Calculated mean nearest-neighbour distance, band gap and lattice parameter c for crystals of space group Pmn2_1 that contain nitrogen

The table lists the mean nearest-neighbour distance, band gap and lattice parameter c of 6 crystals of space group Pmn2_1 that contain nitrogen. I calculated all values with r2SCAN in GPAW 26.7.0.

| crystal | mean nearest-neighbour distance (Å) | band gap (eV) | c (Å) |
|---|---|---|---|
| B2PN | 1.68 | 0.561 | 4.745 |
| GaAlN2 | 1.90 | 3.444 | 5.109 |
| Zn3MoN4 | 1.92 | 2.431 | 5.286 |
| VWN2 | 1.93 | 0.000 | 5.544 |
| NbBrN | 2.12 | 0.000 | 4.982 |
| In2AsN | 2.29 | 0.000 | 6.295 |

The lattice parameter c and the mean nearest-neighbour distance tend to move together in this set: crystals with a larger lattice parameter c usually have a larger mean nearest-neighbour distance. An exception to this is Zn3MoN4. Its lattice parameter c (5.286 Å) is larger than that of NbBrN (4.982 Å), yet its mean nearest-neighbour distance (1.92 Å) is smaller than the 2.12 Å of NbBrN. The lattice parameter c is largest for In2AsN (6.295 Å) and smallest for B2PN (4.745 Å).